# Computed net spin moments per atom for a set of crystals that contain vanadium

Here we compare 11 crystals that contain vanadium in terms of their net spin moments per atom. The values were computed with LDA, using GPAW. The geometries used here come from an earlier relaxation with PBE+D3(BJ). Only the mean atomic mass is not a calculated quantity here. It is determined by the chemical formula.

| crystal | mean atomic mass (u) | net moment per atom (μB) |
|---|---|---|
| ZrHfV2S8 (C2/m) | 52 | 0.12 |
| VWMo2S8 (P-6m2) | 57 | 0.00 |
| NbVW2S8 (Pmm2) | 64 | 0.00 |
| VPt2S6 (C2/m) | 70 | 0.12 |
| Zr3VSe7S (P3m1) | 76 | 0.09 |
| VReSe4 (P-6m2) | 92 | 0.00 |
| ZrVTe2Se2 (Pm) | 93 | 0.18 |
| VPtSe4 (P2/m) | 94 | 0.20 |
| VPt2Se6 (C2/m) | 102 | 0.15 |
| VPt3Se8 (P2/m) | 106 | 0.12 |
| VPt2Te6 (C2/m) | 134 | 0.21 |

In the series VPt2S6 0.12 μB, VPt2Se6 0.15 μB, VPt2Te6 0.21 μB, only one element changes, moving down a group of the periodic table, and the net spin moment per atom rises at every step. On the whole, the net spin moment per atom is larger in crystals whose mean atomic mass is higher, although not in every case. One exception is VReSe4: its mean atomic mass of 92 u is higher than that of ZrHfV2S8 (52 u), but its net spin moment per atom, 0.00 μB, is smaller than the 0.12 μB of ZrHfV2S8. Calculations of this kind do not tell us whether all of these crystals can be made, and some of them exist only on paper.